**Crystals of space group Pmc2_1 that contain phosphorus: lattice parameter b, lattice parameter a and band gap**

This table brings together 9 crystals of space group Pmc2_1 that contain phosphorus and their lattice parameter b, lattice parameter a and band gap. The numbers come from PBEsol calculations run in Quantum ESPRESSO 7.5.

| crystal | b (Å) | a (Å) | band gap (eV) |
|---|---|---|---|
| GaInSbP | 7.3060 | 4.23 | 0.3 |
| GaInAsP | 7.0482 | 4.06 | 0.5 |
| AlInP2 | 6.9187 | 3.99 | 1.4 |
| Al2AsP | 6.8094 | 3.93 | 1.6 |
| AlGaAsP | 6.7874 | 3.92 | 1.0 |
| GaAlP2 | 6.6602 | 3.85 | 1.3 |
| Mn2AsP | 5.9011 | 3.24 | 0.0 |
| AlBPN | 5.7160 | 3.22 | 0.7 |
| GaBPN | 5.6715 | 3.22 | 0.3 |

If we split the table, the 3 crystals that contain indium come to a mean lattice parameter a of 4.09 Å, against 3.56 Å for all others. The lattice parameter a and the lattice parameter b mostly go up together in this table: a larger lattice parameter a usually comes with a larger lattice parameter b.